### Effective electron mass and minimum direct gap of crystals that contain boron

Below are 7 crystals that contain boron with their effective electron mass and minimum direct gap. We computed them with TPSS, using Quantum ESPRESSO. Before the calculations, the structures were relaxed with r2SCAN.

```
crystal,electron mass (mₑ),minimum direct gap (eV)
Ba3BPO7 (P6_3mc),0.604,4.0
Ba2CaB2O6 (R-3m),0.503,4.6
Ba2MgB2O6 (R-3m),0.490,5.1
Ba2ZnB2O6 (R-3m),0.458,4.0
AlBN2 (P-4m2),0.414,3.2
B2PN (P3m1),0.410,1.2
Al2BP3 (P3m1),0.361,1.2
```

A larger minimum direct gap tends to go with a larger effective electron mass. The trend fails for Ba2MgB2O6 and Ba3BPO7. Ba2MgB2O6 has the larger minimum direct gap of the two, 5.1 eV against 4.0 eV. Still, its effective electron mass is smaller, at 0.490 mₑ against 0.604 mₑ.